**Minimum direct gaps calculated for crystals that contain hafnium**

For 12 crystals that contain hafnium, the minimum direct gaps were obtained from RPBE calculations carried out in GPAW, and the results are compiled below. The crystal structures were not relaxed in these calculations but taken from a prior relaxation with PBEsol. The mean atomic mass is not a calculated result but follows directly from the chemical formula.

```
crystal       structure  minimum direct gap (eV)  mean atomic mass (u)
HfWO5              Pmm2                    0.229                  63.2
Sr2HfTiO6        P4/mmm                    2.656                  49.8
Hf2SnPb3O9       P4/mmm                    2.590                  82.8
ZrHfO4             P2_1                    3.892                  55.6
HfO2           I4_1/amd                    4.798                  70.2
Sr2ZrHfO6          Amm2                    3.986                  54.1
Hf3TiO8            Cmmm                    2.527                  59.3
Sr2HfSnO6          I4/m                    4.400                  56.8
HfO2           P4_2/nmc                    4.867                  70.2
ZrHf2SnO8          Pmm2                    3.052                  57.9
Mg4Hf2SiGeN8         P1                    3.013                  41.7
HfGeO4          P-42_1m                    2.684                  52.5
```

The upper end of the minimum direct gap range is occupied by HfO2 (P4_2/nmc) (4.867 eV) and the lower end by HfWO5 (0.229 eV). No clear relation between minimum direct gap and mean atomic mass is apparent in this set.